For 12 arsenic-doped crystals, the table gives the substitution energy, change in volume per atom, distance to the site's neighbours and maximum gap near the Fermi level as calculated in GPAW at the r2SCAN level.

| crystal | crystal structure | defect | substitution energy (eV) | change in volume (%) | mean distance to neighbours (Å) | max. gap near the Fermi level (eV) |
|---|---|---|---|---|---|---|
| ZnS | zinc blende | As-doped, cell of 32 atoms | 2.850 | 0.86 | 2.37 | 2.375 |
| Be3CdSeS3 | P3m1 | As-doped, cell of 32 atoms | 2.534 | 0.38 | 2.20 | 1.557 |
| GeC | zinc blende | As-doped, cell of 32 atoms | 2.605 | 4.38 | 2.31 | 1.213 |
| Li2Cu2TeSe | P4mm | As-doped, cell of 24 atoms | 0.412 | -2.60 | 2.62 | 1.150 |
| Si5Sn | P3m1 | As-doped, cell of 24 atoms | -0.060 | -2.51 | 2.43 | 0.482 |
| Ge2TeSe | R3m | As-doped, cell of 28 atoms | 0.484 | -1.43 | 2.83 | 0.427 |
| Si7Ge | P-43m | As-doped, cell of 32 atoms | 0.435 | -0.34 | 2.43 | 0.402 |
| Si5Ge7 | R3 | As-doped, cell of 24 atoms | 0.538 | 1.03 | 2.48 | 0.352 |
| Si5Ge2 | Imm2 | As-doped, cell of 28 atoms | 0.498 | -0.30 | 2.43 | 0.334 |
| Ru4Si3Ge | R3 | As-doped, cell of 32 atoms | 0.561 | 0.35 | 2.76 | 0.246 |
| Mg2Si | antifluorite | As-doped, cell of 24 atoms | -1.002 | -0.03 | 2.82 | 0.243 |
| Si3Sn | P-4m2 | As-doped, cell of 32 atoms | 0.224 | -1.69 | 2.45 | 0.210 |

Of all entries, As-doped ZnS has the highest substitution energy (2.850 eV) and As-doped Mg2Si the lowest substitution energy (-1.002 eV). The substitution energy and the change in volume per atom tend to rise together: a higher substitution energy usually comes with a larger change in volume per atom.

As-doped Li2Cu2TeSe and As-doped Mg2Si run counter to this tendency. The substitution energy of As-doped Li2Cu2TeSe (0.412 eV) exceeds that of As-doped Mg2Si (-1.002 eV), whereas the change in volume per atom of As-doped Li2Cu2TeSe (-2.60 %) is smaller than that of As-doped Mg2Si (-0.03 %). The 7 crystals that contain silicon have a mean substitution energy of 0.171 eV, the others a mean of 1.777 eV. Only neutral defects are considered. Their energies assume that atoms are exchanged with the pure elements.